### Computed distance to the site's neighbours and change in volume per atom in point defects in crystals that contain lithium

We calculated the distance to the site's neighbours and change in volume per atom of 14 point defects in crystals that contain lithium with PBEsol in VASP 6.6.1 and give the results in the table.

| crystal | crystal structure | defect | mean distance to neighbours (Å) | change in volume (%) |
|---|---|---|---|---|
| LiIO3 | P6_3 | Cd-doped, cell of 30 atoms | 2.2783 | 5.39 |
| LiNbO2 | P6_3/mmc | B-doped, cell of 32 atoms | 2.1714 | 2.42 |
| LiAlGe | half-Heusler | Sb-doped, cell of 48 atoms | 2.7475 | 1.21 |
| LiAl | R-3m | 12.5% Mg, +2% biaxial strain in the (111) plane | 2.8228 | 1.02 |
| LiAg3I4 | P-43m | Zn-doped, cell of 32 atoms | 2.8283 | 0.94 |
| KLiSnN2 | P-4m2 | 16.7% In | 2.1699 | 0.90 |
| Li4Zn4As3P | P-43m | Ag-doped, cell of 24 atoms | 2.5882 | 0.90 |
| Li3Sb | P6_3/mmc | 4.17% Hg | 2.9459 | 0.87 |
| LiZnP | half-Heusler | 6.25% Ga | 2.4997 | 0.77 |
| LiGaPdCl6 | P-31c | Ge-doped, cell of 36 atoms | 2.3944 | 0.73 |
| Li2GaAu | F-43m | Zn-doped, cell of 32 atoms | 2.6590 | 0.02 |
| Li2AlAg | F-43m | Zn-doped, cell of 32 atoms | 2.6804 | -0.20 |
| LiPb2BiO6 | R3 | Hf-doped, cell of 30 atoms | 2.0855 | -1.50 |
| Li7Mg | P-6m2 | Ag-doped, cell of 48 atoms | 2.9117 | -2.02 |

The change in volume per atom is largest for Cd-doped LiIO3 (5.39 %) and smallest for Ag-doped Li7Mg (-2.02 %). The distances to the site's neighbours do not follow the changes in volume per atom in any clear way in these data. Taking only the 3 crystals that contain oxygen, the mean change in volume per atom comes to 2.10 %, against 0.47 % for the remaining ones.